This table holds 14 point defects in crystals that contain gallium. Each row gives the change in volume per atom and distance to the site's neighbours, calculated with SevenNet-l3i5 in SevenNet 0.13.0.

```
crystal   crystal structure                                             defect  change in volume (%)  mean distance to neighbours (Å)
Al5GaN6                P31m                                            16.7% O                 4.162                             1.99
GaN                wurtzite                                           5.56% Cl                 4.727                             2.37
YGaO3                P6_3cm                          S-doped, cell of 30 atoms                 4.173                             2.21
ThGa2              I4_1/amd  12.5% In, +1.6% biaxial strain in the (001) plane                 2.566                             2.59
GaB2P3               Cmc2_1                         Sn-doped, cell of 24 atoms                 1.934                             2.53
AlGa4Sb5               Imm2                                             25% Ge                 2.346                             2.73
GaTlTe2              I4/mcm                         Ge-doped, cell of 32 atoms                 0.091                             2.72
GaP             zinc blende                         Hf-doped, cell of 32 atoms                 1.634                             2.49
ScGaN2                 R-3m                          O-doped, cell of 28 atoms                 0.950                             2.29
Ga2HgS4                 I-4                         Al-doped, cell of 35 atoms                -1.646                             2.31
Ga4SnO8                C2/m                                           12.5% Cl                 7.277                             2.69
Ga2InN3              P6_3mc                                            16.7% C                 1.335                             2.03
GaInS3                  R32                                           12.5% Ge                 0.317                             2.50
Ga3B4P7               I-4m2                                           12.5% Al                 4.156                             2.28
```

The change in volume per atom ranges from -1.646 % for Al-doped Ga2HgS4 to 7.277 % for Ga4SnO8 with 12.5% Cl. We find no clear link between the change in volume per atom and the distance to the site's neighbours in these crystals.